The table below lists the band gaps of 6 crystals that contain potassium, as calculated with RPBE in PySCF. The crystal structures used here had previously been relaxed with PBE. The column of mean atomic mass is given for reference and follows from the formula alone.

| crystal | structure | mean atomic mass (u) | band gap (eV) |
|---|---|---|---|
| KYTi2O6 | Amm2 | 32.0 | 2.28 |
| KLaTi2O6 | Amm2 | 37.0 | 2.08 |
| KMgF3 | cubic perovskite | 24.1 | 7.32 |
| KH | rock salt | 20.1 | 3.41 |
| KNbO3 | P4mm | 36.0 | 1.56 |
| K4SnS4 | P-43m | 44.8 | 1.84 |

In general, the mean atomic mass is lower where the band gap is larger. A counterexample is KLaTi2O6, whose band gap (2.08 eV) is larger than that of KNbO3 (1.56 eV) but whose mean atomic mass (37.0 u) is higher than the value for KNbO3 (36.0 u).